Below are 6 crystals of space group P-3m1. Their density, maximum zone-centre phonon frequency without LO shift and lattice parameter a come from SCAN calculations carried out in VASP. Only the mean atomic mass is taken from the formula. The other values are calculated.

| crystal | density (g/cm³) | mean atomic mass (u) | max. phonon at Γ, no LO shift (cm⁻¹) | a (Å) |
|---|---|---|---|---|
| MgBe2P2 | 2.4 | 21 | 531.5 | 3.635 |
| MgBe2As2 | 4.0 | 38 | 478.1 | 3.773 |
| Ag2PtF6 | 7.7 | 58 | 579.1 | 5.613 |
| Sn3Se2S | 5.8 | 91 | 180.8 | 4.200 |
| KAgI2 | 4.7 | 100 | 133.8 | 4.547 |
| GeSn2Te2Se | 6.3 | 107 | 154.2 | 4.311 |

A higher maximum zone-centre phonon frequency without LO shift tends to go with a lower mean atomic mass in this table. For Ag2PtF6 and MgBe2P2, the maximum zone-centre phonon frequency without LO shift is 579.1 cm⁻¹ and 531.5 cm⁻¹, and the mean atomic mass is 58 u and 21 u. Here the crystal with the higher maximum zone-centre phonon frequency without LO shift has the higher mean atomic mass, against the tendency. The highest maximum zone-centre phonon frequency without LO shift belongs to Ag2PtF6, at 579.1 cm⁻¹. The lowest belongs to KAgI2, at 133.8 cm⁻¹.